Below are the change in volume per atom and distance to the site's neighbours of 12 point defects in crystals that contain lithium. All values come from PET-OMat-S calculations run in UPET.

```
crystal     crystal structure                      defect  change in volume (%)  mean distance to neighbours (Å)
LiTi2O4                  Imm2  Bi-doped, cell of 35 atoms                  7.28                           2.2983
LiCrPBr                  P3m1   S-doped, cell of 36 atoms                 -2.30                           2.5760
LiNbO3                    R3c  Ru-doped, cell of 40 atoms                 -1.03                           1.9863
LiAlS2                    R3m  Pb-doped, cell of 28 atoms                  4.66                           2.8204
Li2AuGe                 F-43m  Ag-doped, cell of 32 atoms                  0.18                           2.7232
RbLiS                  P4/nmm  Cl-doped, cell of 24 atoms                 45.68                           2.7459
Li6ZnO4              P4_2/nmc  Ga-doped, cell of 44 atoms                  0.53                           1.9080
LiLa2FeO6                 R-3  Ir-doped, cell of 40 atoms                  1.85                           1.9538
K8LiAlP4                 C2/m                    12.5% Ge                  2.12                           2.5088
LiFeAs                 P4/nmm  In-doped, cell of 24 atoms                  3.23                           2.8032
Na2LiGaAs2               Cmce  Si-doped, cell of 24 atoms                  0.16                           2.6072
Li2HfWO6                   R3  Pb-doped, cell of 40 atoms                  5.43                           2.3776
```

Of all entries, Pb-doped LiAlS2 has the largest distance to the site's neighbours (2.8204 Å) and Ga-doped Li6ZnO4 the smallest (1.9080 Å). Sorting the crystals by change in volume per atom reveals no clear pattern in the distance to the site's neighbours.